Listed here are 9 point defects in crystals that contain selenium together with their change in volume per atom and distance to the site's neighbours. The calculations used r2SCAN as implemented in VASP 6.6.1.

```
crystal       crystal structure                      defect  change in volume (%)  mean distance to neighbours (Å)
Mg3Te2Se                   C2/m                    12.5% Cl                 0.801                             3.01
InAgSe2                    R-3m  Hg-doped, cell of 28 atoms                -0.287                             2.87
YSe                   rock salt                       25% P                -1.278                             2.87
Cd3Hg2Te3Se2                R3m  In-doped, cell of 30 atoms                 0.875                             2.82
MgSe2                  P6_3/mmc  Br-doped, cell of 24 atoms                 1.291                             2.71
Ti2SeS                     Imm2                    12.5% Te                 1.743                             2.64
Zn2SeS                     P3m1                      25% Sb                 2.187                             2.62
CuBiSeO                  P4/nmm  As-doped, cell of 32 atoms                 0.402                             2.43
GeSn2Te2Se                 P3m1  Cu-doped, cell of 24 atoms                -2.144                             2.41
```

Of all entries, Mg3Te2Se with 12.5% Cl has the largest distance to the site's neighbours (3.01 Å) and Cu-doped GeSn2Te2Se the smallest (2.41 Å). In this table, distance to the site's neighbours and change in volume per atom show no clear relation. As-doped CuBiSeO and Cu-doped GeSn2Te2Se have nearly the same distance to the site's neighbours, 2.43 Å and 2.41 Å, but clearly different changes in volume per atom, 0.402 % and -2.144 %.